We calculated the ionisation energy and minimum direct gap of 12 films with (001) faces that contain silicon with HSE06@PBE. The calculations used GPAW. The table gives the results. All geometries had been optimized with PBE before this work.

| crystal | crystal structure | film | ionisation energy (eV) | minimum direct gap (eV) |
|---|---|---|---|---|
| Si2Ge(001) | C2/m | 13.5 Å, H-capped | 4.802 | 1.37 |
| Si(001) | diamond | 8.2 Å, H-capped | 5.524 | 2.16 |
| SnSiO4(001) | P2_1 | 9.4 Å | 9.549 | 4.30 |
| Si3Ge(001) | C2/m | 6.7 Å, H-capped | 5.635 | 2.59 |
| SiGeO4(001) | P2_1/c | 7.1 Å | 8.540 | 4.87 |
| HfSiO4(001) | P2_1/c | 7.5 Å | 7.072 | 4.93 |
| SiO2(001) | rutile | 8.1 Å | 8.271 | 4.40 |
| Si3GeO8(001) | Immm | 9.2 Å | 8.865 | 4.03 |
| MgSiO3(001) | Pnma | 9.7 Å | 8.069 | 5.21 |
| SiGe4(001) | C2/m | 16.5 Å, H-capped | 4.902 | 1.41 |
| Si2SeO3(001) | – | 7 Å, Se at the surface | 7.180 | 3.58 |
| SiGe(001) | Pmma | 22.4 Å, H-capped | 4.846 | 1.28 |

For ionisation energy, SnSiO4(001) stands at the top with 9.549 eV. Si2Ge(001) stands at the bottom with 4.802 eV. In most cases, a larger minimum direct gap goes with a higher ionisation energy.

HfSiO4(001) and Si3GeO8(001) go against this trend. The minimum direct gap of HfSiO4(001) is larger (4.93 eV against 4.03 eV). Yet its ionisation energy is lower: 7.072 eV against 8.865 eV. MgSiO3(001) and SnSiO4(001) form another counterexample. The minimum direct gap of MgSiO3(001) is larger (5.21 eV against 4.30 eV), while its ionisation energy is lower (8.069 eV against 9.549 eV). The 7 crystals that contain oxygen have a mean ionisation energy of 8.221 eV. The others have a mean of 5.142 eV.